**Computed work function and net spin moment per atom of selected films that contain cobalt**

I calculated the work function and net spin moment per atom for 15 films that contain cobalt with PBEsol, using GPAW 26.7.0, and list the results below. Structural relaxation was done separately, with PBE, before these runs.

```json
[
  {"crystal": "Mn2FeCo(110)", "crystal structure": "F-43m", "film": "4.0 Å", "work function (eV)": 4.48, "net moment per atom (μB)": 2.886},
  {"crystal": "FeCo(110)", "crystal structure": "CsCl type", "film": "8.0 Å", "work function (eV)": 4.17, "net moment per atom (μB)": 2.261},
  {"crystal": "Co2Pd3(001)", "crystal structure": "–", "film": "10 Å, Co at the surface", "work function (eV)": 4.54, "net moment per atom (μB)": 0.997},
  {"crystal": "ZrTiCoSi2(100)", "crystal structure": "I-4m2", "film": "7.6 Å", "work function (eV)": 4.14, "net moment per atom (μB)": 0.146},
  {"crystal": "CoRh(11-20)", "crystal structure": "WC type", "film": "9.3 Å", "work function (eV)": 4.59, "net moment per atom (μB)": 1.337},
  {"crystal": "HfCoSi(110)", "crystal structure": "–", "film": "8 Å, Co at the surface", "work function (eV)": 3.85, "net moment per atom (μB)": 0.000},
  {"crystal": "CoAu4(311)", "crystal structure": "–", "film": "12 Å, Co at the surface", "work function (eV)": 5.25, "net moment per atom (μB)": 0.409},
  {"crystal": "Fe2Co3Ru(110)", "crystal structure": "–", "film": "12 Å, Ru at the surface", "work function (eV)": 5.01, "net moment per atom (μB)": 2.048},
  {"crystal": "Fe3Co(010)", "crystal structure": "Cmmm", "film": "4.0 Å", "work function (eV)": 3.88, "net moment per atom (μB)": 2.534},
  {"crystal": "Co2Rh(010)", "crystal structure": "Immm", "film": "5.4 Å", "work function (eV)": 4.77, "net moment per atom (μB)": 1.560},
  {"crystal": "Al2CoNi(110)", "crystal structure": "P4/mmm", "film": "8.2 Å", "work function (eV)": 4.89, "net moment per atom (μB)": 0.033},
  {"crystal": "CoPt(11-20)", "crystal structure": "R-3m", "film": "4.1 Å", "work function (eV)": 5.06, "net moment per atom (μB)": 1.208},
  {"crystal": "CoCu2(110)", "crystal structure": "fluorite", "film": "5.9 Å", "work function (eV)": 4.12, "net moment per atom (μB)": 0.657},
  {"crystal": "CoCu(10-10)", "crystal structure": "NiAs type", "film": "4.3 Å", "work function (eV)": 4.04, "net moment per atom (μB)": 0.891},
  {"crystal": "Co3Cu(111)", "crystal structure": "Cu3Au type", "film": "8.2 Å", "work function (eV)": 5.08, "net moment per atom (μB)": 1.314}
]
```

For these crystals, net spin moment per atom and work function appear unrelated.